### Films with (100) faces that contain oxygen, band gap and ionisation energy

Calculated values, PBE0@PBE in GPAW 26.7.0: band gap and ionisation energy for 8 films with (100) faces that contain oxygen, one row per crystal. Before these runs, the structures were relaxed with PBEsol.

\begin{tabular}{lrrrr}
\hline
crystal & crystal structure & film & band gap (eV) & ionisation energy (eV) \\
\hline
ZrHfO4(100) & Pmmn & 7.1 Å & 6.2 & 7.39 \\
ZrO2(100) & Pca2\_1 & 5.3 Å & 6.4 & 8.94 \\
Y3P3Se2O10(100) & – & 10 Å, Se at the surface & 3.7 & 5.55 \\
Y2Si3N4O3(100) & P-42\_1m & 3.8 Å & 4.6 & 6.31 \\
Mg5ZnO6(100) & C2/m & 19.0 Å & 5.6 & 6.80 \\
ZrSiO4(100) & I4\_1/amd & 9.9 Å & 7.1 & 9.10 \\
BaSeO3(100) & P2\_1/m & 8.9 Å & 5.9 & 6.37 \\
HfO2(100) & P4\_2/nmc & 8.9 Å & 5.6 & 6.63 \\
\hline
\end{tabular}

I get the smallest band gap for Y3P3Se2O10(100) (3.7 eV) and the largest band gap for ZrSiO4(100) (7.1 eV). On the whole the band gap goes up with the ionisation energy, with some exceptions. Compare Mg5ZnO6(100) and BaSeO3(100). The ionisation energy of Mg5ZnO6(100) is higher (6.80 eV against 6.37 eV), and still its band gap is smaller (5.6 eV against 5.9 eV). Taking only the 3 crystals that contain zirconium, I get a mean band gap of 6.6 eV. The others give 5.1 eV.